The table below lists the maximum atomic spin moment and gap between filled and empty levels of 15 point defects in crystals that contain chlorine, all calculated with PBE+D3(BJ) in VASP 6.6.1.

<table>
<tr><th>crystal</th><th>crystal structure</th><th>defect</th><th>max. spin moment of an atom (μB)</th><th>gap between filled and empty levels (eV)</th></tr>
<tr><td>ZrPCl</td><td>P3m1</td><td>Cl vacancy, +0.8% biaxial strain in the (0001) plane, cell of 26 atoms</td><td>0.082</td><td>0.000</td></tr>
<tr><td>Pb2I3Cl</td><td>P3m1</td><td>I vacancy (site 4 of 6), cell of 35 atoms</td><td>0.093</td><td>0.034</td></tr>
<tr><td>BiTeCl</td><td>P6_3mc</td><td>Bi interstitial, −1% biaxial strain in the (0001) plane, cell of 25 atoms</td><td>0.258</td><td>0.017</td></tr>
<tr><td>Ta2Br5Cl3</td><td>Cm</td><td>Br vacancy (site 2 of 3), cell of 29 atoms</td><td>0.283</td><td>0.046</td></tr>
<tr><td>HfNCl</td><td>R-3m</td><td>F interstitial, cell of 25 atoms</td><td>0.331</td><td>0.000</td></tr>
<tr><td>MgCl2</td><td>CdI2 type</td><td>Ag-doped, cell of 27 atoms</td><td>0.335</td><td>0.000</td></tr>
<tr><td>CdCl2</td><td>R-3m</td><td>14.3% Sb</td><td>0.349</td><td>0.225</td></tr>
<tr><td>HfTiCl8</td><td>P2</td><td>S-doped, cell of 30 atoms</td><td>0.481</td><td>0.779</td></tr>
<tr><td>ScCl3</td><td>R-3</td><td>Se-doped, +1.5% biaxial strain in the (0001) plane, cell of 32 atoms</td><td>0.511</td><td>0.813</td></tr>
<tr><td>BeCl2</td><td>Ibam</td><td>25% Se</td><td>0.511</td><td>0.778</td></tr>
<tr><td>Al2PBrCl2</td><td>P2/m</td><td>Zr-doped, cell of 24 atoms</td><td>0.576</td><td>0.149</td></tr>
<tr><td>CaMgCl4</td><td>C2/m</td><td>O-doped, cell of 36 atoms</td><td>0.605</td><td>0.976</td></tr>
<tr><td>NbS2Cl2</td><td>C2/m</td><td>Nb interstitial, cell of 31 atoms</td><td>0.651</td><td>0.000</td></tr>
<tr><td>CrAlCl2O2</td><td>Pmm2</td><td>12.5% N</td><td>2.730</td><td>0.000</td></tr>
<tr><td>MnCl2</td><td>P4_2/nmc</td><td>Cu-doped, cell of 24 atoms</td><td>4.245</td><td>0.000</td></tr>
</table>

Sorting the crystals by gap between filled and empty levels does not bring any order into the maximum atomic spin moment.